**Calculated volume per atom and maximum zone-centre phonon frequency without LO shift of crystals that contain oxygen**

For each of 10 crystals that contain oxygen, the table records the volume per atom and maximum zone-centre phonon frequency without LO shift as calculated with PET-OMat-S in UPET.

<table>
<tr><th>crystal</th><th>volume per atom (Å³)</th><th>max. phonon at Γ, no LO shift (cm⁻¹)</th></tr>
<tr><td>HfWO5 (Amm2)</td><td>14.58</td><td>865.0</td></tr>
<tr><td>BaMnO3 (P6_3/mmc)</td><td>14.41</td><td>638.9</td></tr>
<tr><td>Li3AlNi3O8 (R-3m)</td><td>9.16</td><td>616.5</td></tr>
<tr><td>Ta2NbVO10 (Cm)</td><td>13.64</td><td>960.8</td></tr>
<tr><td>LaTlCdMoO6 (F-43m)</td><td>14.36</td><td>797.4</td></tr>
<tr><td>TaVO4 (Pnc2)</td><td>11.40</td><td>841.3</td></tr>
<tr><td>NaHf2SbO6 (I-42m)</td><td>13.16</td><td>804.8</td></tr>
<tr><td>Zn3Cd2SnO6 (P3m1)</td><td>14.93</td><td>521.8</td></tr>
<tr><td>CdSnSeO2 (P4/mmm)</td><td>18.30</td><td>711.4</td></tr>
<tr><td>Ta2MoSiO8 (P-4m2)</td><td>10.62</td><td>689.9</td></tr>
</table>

The maximum zone-centre phonon frequency without LO shift and the volume per atom show no clear relation in this table. Of the crystals listed, Ta2NbVO10 has the highest maximum zone-centre phonon frequency without LO shift, at 960.8 cm⁻¹, and Zn3Cd2SnO6 the lowest, at 521.8 cm⁻¹. Splitting the table gives a mean maximum zone-centre phonon frequency without LO shift of 830.7 cm⁻¹ for the 3 crystals that contain tantalum and of 708.0 cm⁻¹ for all others.